Debye temperature, Poisson's ratio, lattice parameter b and maximum zone-centre phonon frequency without LO shift of crystals of space group P2/m that contain sulfur

The table lists the Debye temperature, Poisson's ratio, lattice parameter b and maximum zone-centre phonon frequency without LO shift of 7 crystals of space group P2/m that contain sulfur. All values were calculated with PET-MAD-S 1.6 in UPET.

```
crystal     elastic Debye temperature (K)  Poisson's ratio  b (Å)  max. phonon at Γ, no LO shift (cm⁻¹)
Pb2SeS                                196           0.2928  4.299                                   201
Pb4TeSeS2                             187           0.2914  4.371                                   175
Na2LiBi3S6                            294           0.2722  4.035                                   315
Na2LiSb3S6                            344           0.2709  3.951                                   341
Na2LiAs3S6                            404           0.2568  3.771                                   444
Na2LiSc3S6                            537           0.2197  3.787                                   412
Ta2NbWS8                              392           0.1654  3.293                                   449
```

- Maximum zone-centre phonon frequency without LO shift and lattice parameter b rank the crystals in opposite order, with no exceptions.
- In the series Na2LiAs3S6 3.771 Å, Na2LiSb3S6 3.951 Å, Na2LiBi3S6 4.035 Å, one element moves down its group. The lattice parameter b rises at each step.
- The lattice parameter b is largest for Pb4TeSeS2 and smallest for Ta2NbWS8. The values are 4.371 Å and 3.293 Å.

The calculations cannot tell whether each crystal can be made. Some of them are known only from calculations.